For 10 crystals of three elements, the effective hole mass and band gap were calculated with PBEsol in VASP. The results are listed in the table below.

```
crystal    structure  hole mass (mₑ)  band gap (eV)
Sr2Zr7O16        R-3            3.07          4.014
CaPbF4        P2_1/m            2.66          4.787
Sn2As2O7      P2_1/c            1.72          2.100
Cs2MnH6        Fm-3m            1.59          2.311
Ba2Se3S           P1            1.12          0.607
Na4I3Cl        Pm-3m            0.79          3.807
Al2CO          P-4m2            0.69          0.919
Nb2PbO6        P-31m            0.65          2.019
Y3Al4N7         C2/m            0.59          1.116
Cu4Br3Cl       P-43m            0.44          0.471
```

There is a general tendency for the effective hole mass to be larger where the band gap is larger. The tendency does not hold for Nb2PbO6 and Ba2Se3S. The band gap of Nb2PbO6, 2.019 eV, is larger than that of Ba2Se3S, 0.607 eV, but its effective hole mass, 0.65 mₑ, is smaller than the 1.12 mₑ of Ba2Se3S. A further case is given by Na4I3Cl, whose band gap is 3.807 eV and thus larger than that of Sn2As2O7 (2.100 eV). Its effective hole mass, however, is smaller: 0.79 mₑ for Na4I3Cl against 1.72 mₑ for Sn2As2O7. No crystal in the table exceeds the effective hole mass of Sr2Zr7O16, which is 3.07 mₑ, and none falls below that of Cu4Br3Cl, which is 0.44 mₑ.